Computed formation energy, density and mean nearest-neighbour distance for a set of crystals that contain niobium

In this example, 17 crystals that contain niobium are compared. Their formation energy, density and mean nearest-neighbour distance were calculated with PET-OMat-S, using UPET. Unlike the other values, the mean atomic mass is not a calculated result. It is taken from the formula.

| crystal | formation energy (eV/atom) | mean atomic mass (u) | density (g/cm³) | mean nearest-neighbour distance (Å) |
|---|---|---|---|---|
| NbW (I4_1/amd) | -0.0249 | 138.37 | 13.4 | 2.8103 |
| TaNb4Ru5 (P2/m) | -0.2402 | 105.79 | 10.9 | 2.6652 |
| Nb2GeSn (P3m1) | 0.2492 | 94.29 | 7.5 | 2.8442 |
| Nb8Ni2SiSn (P422) | -0.1603 | 83.95 | 8.1 | 2.5940 |
| TaNbP2 (Pmm2) | -0.9557 | 83.95 | 8.7 | 2.5443 |
| Hf4Nb2C3N3 (Pm) | -1.2856 | 81.49 | 11.5 | 2.2356 |
| HfTaNbC3 (Imm2) | -0.7495 | 81.40 | 11.6 | 2.2556 |
| HfTaNbC3 (P-3m1) | -0.7531 | 81.40 | 11.6 | 2.2555 |
| TaNbCo12Mo2 (P-6m2) | -0.1383 | 73.31 | 10.4 | 2.4960 |
| Hf3TiNb2N6 (P-3m1) | -1.5317 | 71.10 | 10.6 | 2.2220 |
| TaNb4C5 (R-3m) | -0.5465 | 61.26 | 8.9 | 2.2407 |
| NbCoSi (P-62m) | -0.6237 | 59.97 | 7.3 | 2.4510 |
| Ti3NbCo8 (R3m) | -0.2730 | 59.00 | 7.9 | 2.4801 |
| TiNbAl2Co4 (P4/mmm) | -0.5264 | 53.81 | 7.0 | 2.5510 |
| Nb4N5 (I4/m) | -0.9993 | 49.07 | 7.1 | 2.1359 |
| Nb3Si3C5 (Cm) | 0.1404 | 38.46 | 5.9 | 1.9398 |
| Li3NbS4 (P-43m) | -1.1534 | 30.25 | 1.8 | 2.3837 |

- When the crystals are compared in pairs, the one with the higher mean atomic mass usually also has the higher density.
- An exception to this tendency is formed by Nb2GeSn and Hf3TiNb2N6. The mean atomic mass of Nb2GeSn is higher (94.29 u against 71.10 u), yet its density (7.5 g/cm³) is lower than that of Hf3TiNb2N6 (10.6 g/cm³).
- Density is mean atomic mass divided by volume per atom. Nb2GeSn has the heavier atoms, but its volume per atom of 21.011 Å³ exceeds the 11.150 Å³ of Hf3TiNb2N6, and this makes Nb2GeSn the less dense crystal.
- A mean density of 11.3 g/cm³ is found for the 4 crystals that contain hafnium, and one of 8.1 g/cm³ for all the others.
- For NbW, the density is highest in the table, at 13.4 g/cm³. For Li3NbS4, it is lowest, at 1.8 g/cm³.

Calculations like these are not able to show that every one of these crystals can be made. A number of them exist only on paper.